Calculations with PBEsol in VASP were made for 12 crystals that contain silver, and the mean nearest-neighbour distance, density and formation energy obtained from them are listed below. The mean atomic mass listed in the table followed from the formula alone, not from the calculations.

| crystal | mean nearest-neighbour distance (Å) | density (g/cm³) | mean atomic mass (u) | formation energy (eV/atom) |
|---|---|---|---|---|
| Cu3Ag2AuSn2 (Pm) | 2.75 | 10.825 | 105.1 | -0.0156 |
| Ag2PdSn (P4/nmm) | 2.79 | 10.573 | 110.2 | -0.2149 |
| TiCu4Ag (F-43m) | 2.53 | 8.742 | 68.3 | -0.0507 |
| In5Ag3 (Amm2) | 2.83 | 8.726 | 112.2 | 0.0235 |
| InAg4Sn2Sb (I4/mmm) | 2.82 | 8.234 | 113.2 | 0.1545 |
| In2AgSn2 (Fmm2) | 3.00 | 7.956 | 115.0 | 0.0466 |
| AlInAg2W4O16 (P2) | 1.89 | 7.807 | 56.2 | -1.9646 |
| Cr3Ag2TeSe4S2 (P3) | 2.40 | 6.690 | 73.3 | -0.3575 |
| CuAgHgSiSe4 (I-4) | 2.40 | 6.305 | 89.5 | -0.2547 |
| Zn2InAgS4 (I-42m) | 2.37 | 4.669 | 60.2 | -0.6086 |
| NaAg2PS4 (I-42m) | 2.26 | 3.815 | 49.7 | -0.4414 |
| Ca4Li2CdAg (R-3m) | 3.23 | 3.051 | 49.3 | -0.1677 |

The highest density in the table was that of Cu3Ag2AuSn2, 10.825 g/cm³, and the lowest was that of Ca4Li2CdAg, 3.051 g/cm³. In most cases, a crystal with a higher density than another also had a higher mean atomic mass. This did not hold for Cu3Ag2AuSn2 and In2AgSn2. The density of Cu3Ag2AuSn2 was higher (10.825 g/cm³ against 7.956 g/cm³), while its mean atomic mass was lower (105.1 u against 115.0 u). Density is the mean atomic mass divided by the volume per atom. For In2AgSn2 the atoms were the heavier, but the volume per atom was 23.998 Å³ against 16.122 Å³ for Cu3Ag2AuSn2, and this larger volume made In2AgSn2 the less dense of the two. The tendency was likewise broken by Ag2PdSn when set beside InAg4Sn2Sb. Its density was higher, 10.573 g/cm³ as opposed to 8.234 g/cm³ for InAg4Sn2Sb, while its mean atomic mass was lower, 110.2 u as opposed to 113.2 u. Although the atoms of InAg4Sn2Sb were heavier on average than those of Ag2PdSn, InAg4Sn2Sb had the lower density. This was because each atom occupied more space, 22.826 Å³ compared with 17.310 Å³, and density is mean atomic mass over volume per atom. A similar density did not mean a similar mean atomic mass. The crystals TiCu4Ag and In5Ag3 had a density of 8.742 g/cm³ and 8.726 g/cm³, but a mean atomic mass of 68.3 u and 112.2 u.